# Table of formation energy, density and mean nearest-neighbour distance for crystals that contain selenium

Below are formation energy, density and mean nearest-neighbour distance of 12 crystals that contain selenium. We calculated them with the unnamed plane-wave code at the PBEsol level. The mean atomic mass is not a calculated result. It follows from the formula.

```
crystal              formation energy (eV/atom)  density (g/cm³)  mean atomic mass (u)  mean nearest-neighbour distance (Å)
ZnHg4Te4Se (R3m)                        −0.1914              7.6                145.71                               2.7122
Tl8Te2SeC4S (R3m)                        0.8573              8.5                128.08                               2.4019
Zn2CdHgTe2Se2 (Pm)                      −0.4115              6.3                107.11                               2.5350
GaInAg2Se4 (P222_1)                     −0.3869              5.8                 89.52                               2.5161
CrWMoTeSe12 (P4)                        −0.0215              4.9                 87.94                               2.3220
RuSe2 (Pa-3)                            −0.4895              8.3                 86.34                               2.4600
Sn2Se3S (Fmm2)                          −0.2397              5.8                 84.40                               2.5594
Zn4TeSe3 (P-43m)                        −0.5840              5.5                 78.25                               2.4740
AlWSe2S2 (Cmmm)                         −0.4807              6.0                 72.15                               2.3851
Mg7PbTe2Se6 (Amm2)                      −0.9805              3.9                 69.15                               2.6162
Zn3Cd3SeS5 (Pmm2)                       −0.5121              5.9                 64.39                               2.5512
TiZnCu2Se2S2 (Aem2)                     −0.5982              4.8                 57.80                               2.2845
```

Tl8Te2SeC4S has the highest formation energy here (0.8573 eV/atom). Mg7PbTe2Se6 has the lowest (−0.9805 eV/atom). In this table, mean atomic mass and formation energy tend to rise together. An example against the trend: Zn2CdHgTe2Se2 has a mean atomic mass of 107.11 u, CrWMoTeSe12 one of 87.94 u. The formation energy of Zn2CdHgTe2Se2 is −0.4115 eV/atom, which is lower than −0.0215 eV/atom for CrWMoTeSe12. Calculations like these do not show which crystals can be made. A few of the crystals listed exist only on paper.